The table lists the work function and density of states near the Fermi level of 12 films that contain tantalum, calculated with PBEsol in GPAW. All calculations use crystal structures relaxed previously with PBE.

```
crystal              crystal structure                     film  work function (eV)  DOS within 0.2 eV of the Fermi level (states/eV per atom)
Ti4Ta(10-10)                         –  13 Å, Ta at the surface                4.67                                                      1.419
TaReW(10-10)                         –   8 Å, Re at the surface                4.74                                                      0.872
TiTaSiGe(100)                     Pmmn                    5.4 Å                4.25                                                      0.829
TaVC(11-20)                       P3m1                    7.6 Å                3.64                                                      0.786
TiTa2NbSi4(100)                      –   7 Å, Nb at the surface                4.18                                                      0.750
Ta5Ge2As3(100)                       –   9 Å, Ge at the surface                4.68                                                      0.638
TaAl3(100)                      I4/mmm                    5.8 Å                4.45                                                      0.608
Ta2NbSi6(001)                     C222                   19.8 Å                4.27                                                      0.584
TaCo3Ir3Si3Ge2(100)                  –  14 Å, Ta at the surface                4.19                                                      0.446
Ta4InTe4Se4(001)                 F-43m                   16.8 Å                4.68                                                      0.415
TiTaC2(110)                     P4/mmm                   11.0 Å                3.81                                                      0.314
HfTa2C3(001)                      Immm                   14.4 Å                4.31                                                      0.293
```

Sorting the crystals by density of states near the Fermi level reveals no clear pattern in the work function. Ti4Ta(10-10) has the highest density of states near the Fermi level, 1.419 states/eV per atom, while HfTa2C3(001) has the lowest, 0.293 states/eV per atom.